# Calculated lattice parameter a and density of crystals of space group I-42d

VASP calculations at the rMS-RPBEl level were carried out for 11 crystals of space group I-42d, and the resulting lattice parameter a and density are tabulated below.

```json
[
  {"crystal": "Sn3Bi", "a (Å)": 8.4800, "density (g/cm³)": 8.1},
  {"crystal": "InSn3", "a (Å)": 8.3102, "density (g/cm³)": 7.2},
  {"crystal": "Sn3Sb", "a (Å)": 8.3655, "density (g/cm³)": 7.1},
  {"crystal": "GeSn3", "a (Å)": 8.0487, "density (g/cm³)": 7.1},
  {"crystal": "SiSn3", "a (Å)": 7.9620, "density (g/cm³)": 6.5},
  {"crystal": "AgInTe2", "a (Å)": 6.5245, "density (g/cm³)": 5.8},
  {"crystal": "SiSnAs2", "a (Å)": 6.8593, "density (g/cm³)": 5.1},
  {"crystal": "CdSiAs2", "a (Å)": 5.9428, "density (g/cm³)": 4.9},
  {"crystal": "AlAgSe2", "a (Å)": 6.0166, "density (g/cm³)": 4.8},
  {"crystal": "AgBS2", "a (Å)": 5.4915, "density (g/cm³)": 4.7},
  {"crystal": "LiBS2", "a (Å)": 5.4089, "density (g/cm³)": 2.3}
]
```

Of all entries, the density is highest for Sn3Bi (8.1 g/cm³) and lowest for LiBS2 (2.3 g/cm³). Crystals with a higher density tend to have a larger lattice parameter a as well.

Against this trend, the lattice parameter a of InSn3 (8.3102 Å) is smaller than that of Sn3Sb (8.3655 Å), even though the density of InSn3 (7.2 g/cm³) is higher than that of Sn3Sb (7.1 g/cm³). The 6 crystals that contain tin have a mean density of 6.8 g/cm³, the others one of 4.5 g/cm³.